**Elastic constant C44, elastic constant C11, Poisson's ratio and elastic constant C33 of crystals of space group P-3m1 that contain carbon from calculation**

The table below lists the elastic constant C44, elastic constant C11, Poisson's ratio and elastic constant C33 of 9 crystals of space group P-3m1 that contain carbon, all of which were calculated with PET-OMAD-S in UPET.

```
crystal   C44 (GPa)  C11 (GPa)  Poisson's ratio  C33 (GPa)
Cs2PdC2         3.0       31.6           0.3384     217.42
Rb2PdC2         4.8       35.0           0.3173     240.52
K2PdC2          5.3       36.9           0.3120     267.04
Na2PdC2         9.8       48.2           0.3051     365.44
HfTaAlC       116.6      276.4           0.2285     270.65
Ti2Nb4C3       39.2      341.3           0.3304     292.08
V2C            53.6      426.9           0.3236     421.64
TaNb2C3       179.1      462.1           0.2859     416.56
Nb2VC3        191.4      479.3           0.2668     435.46
```

A general tendency emerges from the data, in that a lower Poisson's ratio is usually found in crystals with a higher elastic constant C44. One pair that departs from this trend is Ti2Nb4C3 and Rb2PdC2. Although the elastic constant C44 of Ti2Nb4C3 is higher (39.2 GPa compared with 4.8 GPa), its Poisson's ratio of 0.3304 is higher than the 0.3173 found for Rb2PdC2. The Poisson's ratio increases steadily along Na2PdC2 0.3051, K2PdC2 0.3120, Rb2PdC2 0.3173, Cs2PdC2 0.3384, a series in which one element descends through its group while the rest of the formula is kept. Splitting the table into the 4 crystals that contain palladium and the rest, we obtain mean Poisson's ratio values of 0.3182 and 0.2870, respectively.